The table lists the Fermi velocity, maximum atomic spin moment and degree of spin polarisation near the Fermi level of 6 crystals that contain chromium, calculated with WC in SIESTA 5.4.2. The crystal structures had been relaxed beforehand with a different method, PBEsol.

| crystal | structure | mean Fermi velocity (×10⁵ m/s) | max. spin moment of an atom (μB) | degree of spin polarisation (%) |
|---|---|---|---|---|
| CrPtTe2 | P-3m1 | 4.9 | 3.42 | 4 |
| CrSb | NiAs type | 5.0 | 2.95 | 26 |
| CrNiSe2 | P-3m1 | 3.3 | 2.81 | 53 |
| CrN | rock salt | 2.3 | 2.13 | 66 |
| CrAlCo2 | Heusler | 1.3 | 1.49 | 99 |
| CrCdSe2 | R3m | 3.1 | 3.97 | 100 |

Most crystals with a higher Fermi velocity show a lower degree of spin polarisation near the Fermi level. The tendency does not hold for CrSb and CrPtTe2. Although CrSb has a higher Fermi velocity, 5.0 ×10⁵ m/s against 4.9 ×10⁵ m/s, its degree of spin polarisation near the Fermi level of 26 % is higher than the 4 % of CrPtTe2.